The following table gives calculated values of Young's modulus and elastic constant C33 for 7 crystals that contain titanium. The calculations were carried out in UPET at the PET-MAD-S 1.6+D3(BJ) level.

```
crystal,structure,Young's modulus (GPa),C33 (GPa)
TiSnS4,P3m1,59,43.9
TiSnO3,P4mm,97,45.1
Ba2TiSnO6,P4/mmm,273,310.7
Hf3TiSe4S4,P3m1,50,17.4
TiSn4Se2S8,P3m1,56,35.5
NaLiTiMoO6,R3,98,194.7
PbTiO3,P4mm,123,54.3
```

A general tendency emerges from the data, in that a higher Young's modulus is usually found in crystals with a higher elastic constant C33. One pair that departs from this trend is NaLiTiMoO6 and PbTiO3. Although the elastic constant C33 of NaLiTiMoO6 is higher (194.7 GPa compared with 54.3 GPa), its Young's modulus of 98 GPa is lower than the 123 GPa found for PbTiO3. The calculated elastic constant C33 reaches its largest value for Ba2TiSnO6, namely 310.7 GPa, and its smallest for Hf3TiSe4S4, namely 17.4 GPa.